# Calculated refractive index at 589 nm and extinction coefficient at 193 nm for crystals that contain selenium

For 9 crystals that contain selenium we calculated the refractive index at 589 nm and extinction coefficient at 193 nm with r2SCAN (shifted to the PBE0 gap), using VASP 6.6.1, and the results are collected in the table below.

| crystal | structure | refractive index at 589 nm | extinction coefficient at 193 nm |
|---|---|---|---|
| MgSn2SeS2 | I4/mmm | 4.141 | 1.94 |
| PbSe2 | Pbcn | 3.494 | 2.69 |
| CdCu2GeSe4 | I-42m | 3.262 | 1.51 |
| MgPb2SeS2 | I4/mmm | 3.255 | 1.97 |
| GaCuSe2 | I-42d | 3.108 | 1.60 |
| CdCu2SiSe4 | I-42m | 2.881 | 1.44 |
| MgAg2SnSe4 | I-4 | 2.769 | 1.34 |
| Mg2Ag4GeSnSe8 | C2 | 2.704 | 1.36 |
| MgAg2GeSe4 | I-4 | 2.655 | 1.37 |

The highest extinction coefficient at 193 nm in the table belongs to PbSe2, at 2.69, while MgAg2SnSe4 has the lowest, at 1.34. There is a general tendency for the extinction coefficient at 193 nm to be higher where the refractive index at 589 nm is higher. MgAg2SnSe4 and MgAg2GeSe4 run against this tendency. Although the refractive index at 589 nm of MgAg2SnSe4 is higher, 2.769 as against 2.655, its extinction coefficient at 193 nm (1.34) is lower than that of MgAg2GeSe4 (1.37). The 3 crystals that contain silver have a mean extinction coefficient at 193 nm of 1.36, compared with 1.86 for the others.